Using FLEUR at the PBEsol level, we computed the band gaps of 11 crystals that contain germanium. The table collects these results. We did not relax the structures again, since they had already been relaxed with HSE06. Unlike the other values, the mean atomic mass needs no calculation beyond the formula.

| crystal | band gap (eV) | mean atomic mass (u) |
|---|---|---|
| CaGeO3 (cubic perovskite) | 0.95 | 32.14 |
| SrCaGe2O6 (P4/mmm) | 0.62 | 36.90 |
| Ca6SiGeO2 (P4/mmm) | 0.00 | 37.32 |
| SrGeO3 (cubic perovskite) | 0.30 | 41.65 |
| Ca3GeO (Pm-3m) | 0.00 | 41.77 |
| Cu4SiGeS6 (P1) | 0.61 | 45.60 |
| TiNiGe (half-Heusler) | 0.67 | 59.73 |
| ZrTiNi2Ge2 (P-4m2) | 0.66 | 66.96 |
| Nb2Co2SiGe (P-4m2) | 0.91 | 67.40 |
| NbCoGe (half-Heusler) | 1.08 | 74.82 |
| Ge4Te3Se (Cm) | 0.32 | 94.04 |

The band gap does not follow the mean atomic mass in any recognisable way in this set. Keep in mind that these calculations say nothing about whether every one of these crystals can actually be made. Some are known only from calculations.